# Density of states near the Fermi level, defect formation energy, outward shift of the neighbours and maximum shift of a host atom of nickel vacancies

The table holds density of states near the Fermi level, defect formation energy, outward shift of the neighbours and maximum shift of a host atom for 8 nickel vacancies. The values come from r2SCAN calculations run in the unnamed plane-wave code.

\begin{tabular}{lrrrrrr}
\hline
crystal & crystal structure & defect & DOS within 0.4 eV of the Fermi level (states/eV per atom) & defect formation energy (eV) & mean outward shift of neighbours (Å) & max. shift of a host atom (Å) \\
\hline
La2InNi2 & P4/mbm & Ni vacancy, cell of 29 atoms & 0.7 & 0.2 & 0.1 & 0.19 \\
Ni3S4 & Fd-3m & Ni vacancy (6-fold site), cell of 27 atoms & 0.6 & 2.8 & 0.0 & 0.08 \\
In2Ni9Sb & P4/mmm & Ni vacancy (site 4 of 4), cell of 47 atoms & 0.7 & 0.9 & 0.0 & 0.12 \\
MnZnNi6 & P4/mmm & Ni vacancy (site 2 of 2), cell of 31 atoms & 0.7 & 1.7 & 0.0 & 0.08 \\
NiSb2 & Pnnm & Ni vacancy, cell of 23 atoms & 0.4 & 1.8 & 0.0 & 0.06 \\
LiNi2P2 & I4/mmm & Ni vacancy, cell of 24 atoms & 0.5 & 1.3 & 0.0 & 0.07 \\
SrGa2NiPt & P4/nmm & Ni vacancy, cell of 29 atoms & 0.5 & 0.5 & -0.1 & 0.12 \\
ZnNi2Ge & Heusler & Ni vacancy, cell of 31 atoms & 0.5 & 0.2 & -0.1 & 0.14 \\
\hline
\end{tabular}

On the whole, as defect formation energy rises, maximum shift of a host atom falls, with some departures. The Ni vacancy in Ni3S4 and the Ni vacancy in LiNi2P2 do not fit. The defect formation energy is higher for the Ni vacancy in Ni3S4 (2.8 eV against 1.3 eV), while the maximum shift of a host atom of the Ni vacancy in Ni3S4 is larger (0.08 Å against 0.07 Å). Defect energies: neutral defects, with atoms exchanged with the pure elements.